## Computed band gap, energy above the bulk and ionisation energy of sheets that contain calcium

The data cover 6 sheets that contain calcium. Their band gap, energy above the bulk and ionisation energy were computed in the unnamed plane-wave code at the PBE+D3(BJ) level.

```
crystal,form,band gap (eV),energy above the bulk (J/m²),ionisation energy (eV)
CaBiS2F,single layer,0.783,0.663,4.93
CaAsTe3,single layer,0.808,0.297,5.51
CaCdI4,3 layers,2.367,0.216,6.46
CaPb3I8,2 layers,2.750,0.203,6.33
CaCdBr4,2 layers,3.246,0.201,7.35
CaHBr,single layer,4.241,0.319,6.86
```

The band gap ranges from 0.783 eV for CaBiS2F to 4.241 eV for CaHBr. As a rule, a larger band gap comes with a higher ionisation energy. The trend is clear but not strict. CaPb3I8 and CaCdI4 go against this tendency. CaPb3I8 has the larger band gap of the two (2.750 eV against 2.367 eV). Yet its ionisation energy is lower (6.33 eV against 6.46 eV).